## Mean nearest-neighbour distance, minimum direct gap and ionisation energy calculated for films that contain boron

We report here the mean nearest-neighbour distance, minimum direct gap and ionisation energy of 18 films that contain boron, as calculated at the PBE level in Quantum ESPRESSO 7.5.

```
crystal           crystal structure                    film  mean nearest-neighbour distance (Å)  minimum direct gap (eV)  ionisation energy (eV)
BN(11-20)                  wurtzite                   3.8 Å                                 1.46                     2.73                     6.2
LiBC5(010)                     Amm2                   7.6 Å                                 1.50                     1.60                     5.3
AlB3N4(11-20)                  P3m1                   6.8 Å                                 1.55                     2.27                     5.4
NbBO4(110)                 I4_1/amd                   8.9 Å                                 1.58                     2.64                     7.9
B4PN3(010)                       Cm                   6.8 Å                                 1.58                     1.75                     5.7
AlBN2(11-20)                   P3m1                   4.3 Å                                 1.58                     1.97                     4.9
LiGeBO4(100)                    I-4                   6.8 Å                                 1.59                     3.41                     7.1
B4AsPN2(11-20)                  R3m                   5.9 Å                                 1.60                     0.85                     5.0
B2PN(11-20)                    P3m1                   8.7 Å                                 1.63                     1.02                     4.7
Sr2MgB2O6(100)                 C2/m                   4.0 Å                                 1.66                     2.54                     4.1
LiBC(11-20)                P6_3/mmc                   4.1 Å                                 1.69                     0.54                     3.8
Ca3BN3(110)                  P4/mmm                   5.1 Å                                 1.88                     0.92                     2.9
In2B2P3N(11-20)                   –   7 Å, N at the surface                                 1.91                     0.81                     4.6
BP(10-10)                  wurtzite                  13.9 Å                                 1.93                     1.46                     5.0
InBP2(11-20)                   P3m1                   3.7 Å                                 2.04                     0.90                     5.3
In2B2AsP3(11-20)                  –  7 Å, As at the surface                                 2.12                     0.88                     4.8
AlGa2B2P5(11-20)                R3m                   7.2 Å                                 2.14                     1.13                     5.3
In2B2SbP3(11-20)                  –  7 Å, Sb at the surface                                 2.16                     0.65                     4.6
```

The largest minimum direct gap in the table is that of LiGeBO4(100) (3.41 eV), and the smallest is that of LiBC(11-20) (0.54 eV). A larger minimum direct gap is, on the whole, accompanied by a higher ionisation energy. This tendency is not without exceptions. Sr2MgB2O6(100) has a larger minimum direct gap than InBP2(11-20) (2.54 eV against 0.90 eV), yet its ionisation energy is lower (4.1 eV against 5.3 eV). Separating the table into the 3 crystals that contain oxygen and the others gives mean minimum direct gaps of 2.86 eV and 1.30 eV respectively.